We have now calculated the density, volume per atom and minimum optical phonon frequency for 9 crystals with the antifluorite structure, using SevenNet-0 in SevenNet, and the results are collected in the table.

```
crystal  density (g/cm³)  volume per atom (Å³)  min. optical phonon at Γ (cm⁻¹)
Fe2Ni              7.086                 13.31                              185
V2Co               6.272                 14.19                              151
V2Ni               6.221                 14.29                              176
Pd2Si              8.446                 15.79                              168
Ta2Co             13.573                 17.16                               96
Ga2Pt             10.268                 18.03                              131
In2Pt             10.335                 22.75                              108
Rb2S               2.799                 40.14                               66
Rb2Te              3.103                 53.26                               51
```

Of the crystals in the table, Rb2Te has the largest volume per atom, at 53.26 Å³, and Fe2Ni the smallest, at 13.31 Å³. As a rough rule here, the higher the minimum optical phonon frequency, the smaller the volume per atom. A case that breaks the pattern is V2Ni next to V2Co. Its minimum optical phonon frequency is higher, 176 cm⁻¹ compared with 151 cm⁻¹, and still its volume per atom is larger, 14.29 Å³ compared with 14.19 Å³.